## Work function and maximum atomic spin moment across films that contain nickel, as calculated

For 11 films that contain nickel, the work function and maximum atomic spin moment were calculated with PBE in SIESTA 5.4.2, and the table gathers the results. All geometries had first been relaxed with PBEsol, a different method from the one used here.

```
crystal,crystal structure,film,work function (eV),max. spin moment of an atom (μB)
Ni3Cu(111),Cu3Au type,6.0 Å,4.982,0.7
Fe2NiPt(110),Pmmm,6.3 Å,4.875,2.9
MnCoNiPt(110),Pmm2,6.4 Å,4.775,3.8
Fe3Ni(111),Cu3Au type,6.0 Å,4.693,2.7
CoNiPd(110),I4mm,7.3 Å,4.567,2.0
NiAg(110),CsCl type,12.7 Å,4.523,0.5
CoNiCu(110),I4mm,8.7 Å,4.512,1.9
MnNi(110),CsCl type,10.1 Å,4.400,3.8
CoNiAg4Sn2(100),–,"9 Å, Co at the surface",4.385,1.4
Fe2NiRu(110),P4/mmm,8.4 Å,4.326,2.8
Co2Ni2Pt(11-20),R3m,7.7 Å,4.242,2.0
```

The largest work function in the table belongs to Ni3Cu(111), at 4.982 eV, and the smallest work function to Co2Ni2Pt(11-20), at 4.242 eV. Knowing the maximum atomic spin moment of a crystal here says little about its work function.